For 18 crystals of three elements, the volume per atom and density were computed with VASP 6.6.1 using LDA. The values are collected in the table below. As for the mean atomic mass, it follows from the formula alone and is not a product of the calculations.

```
crystal                    volume per atom (Å³)  density (g/cm³)  mean atomic mass (u)
Bi2TeSe2 (R-3m)                            28.9              8.1                   141
SrPtSb (P-6m2)                             25.4              8.8                   135
In2SbAs (Cm)                               30.3              5.8                   107
In2SbAs (R3m)                              30.4              5.8                   107
CdSnAs2 (I-42d)                            27.2              5.8                    95
LaPd3B (Pm-3m)                             16.0              9.7                    94
Nb4GaSe8 (F-43m)                           20.9              6.6                    83
Ba2IrO4 (I4/mmm)                           14.8              8.5                    76
Rb3ClO (Pm-3m)                             29.4              3.5                    62
Al2Mo3C (P4_132)                           13.0              7.5                    59
LaGaO3 (cubic perovskite)                  11.2              7.6                    51
BaScO3 (cubic perovskite)                  13.9              5.5                    46
B2SbN (P-6m2)                              16.4              4.0                    39
TiMoB4 (P6/mmm)                             8.3              6.2                    31
LiNbO3 (R3c)                               10.1              4.8                    30
ZnAl2O4 (spinel)                            9.2              4.7                    26
AlClO (Pmmn)                               14.2              3.1                    26
NaHF2 (R-3m)                               10.9              2.4                    15
```

Broadly speaking, mean atomic mass and volume per atom move together: the crystals whose mean atomic mass is higher mostly show a larger volume per atom. The tendency is not without exceptions. Thus SrPtSb has a higher mean atomic mass than Rb3ClO (135 u against 62 u), yet its volume per atom is smaller: 25.4 Å³ compared with 29.4 Å³. Splitting the table, one finds a mean volume per atom of 29.3 Å³ among the 3 crystals that contain arsenic and of 16.2 Å³ among the others.